## Calculated density of states near the Fermi level and work function for films that contain nitrogen

Calculated density of states near the Fermi level and work function for 8 films that contain nitrogen are tabulated here. Method: vdW-DF, program: SIESTA 5.4.2. These calculations use structures previously relaxed with PBEsol.

```
crystal,crystal structure,film,DOS within 0.2 eV of the Fermi level (states/eV per atom),work function (eV)
SrZn2N2(110),P2/m,5.1 Å,0.06,2.2
Sr3MnN3(0001),P6_3/m,7.8 Å,0.56,1.8
TiN(001),rock salt,4.2 Å,0.50,2.4
Ta2WCN2(010),Amm2,7.3 Å,0.48,4.1
Zr3HfN4(11-20),P-6m2,4.7 Å,0.64,3.1
Sc2CuGeN4(11-20),P-6m2,5.1 Å,0.30,3.9
HfTi2N3(10-10),P-3m1,7.9 Å,0.49,3.8
HfTiNbN3(010),Imm2,8.7 Å,0.43,2.6
```

Of all entries, Ta2WCN2(010) has the largest work function at 4.1 eV, while Sr3MnN3(0001) has the smallest at 1.8 eV. The density of states near the Fermi level and the work function show no clear relation in this table.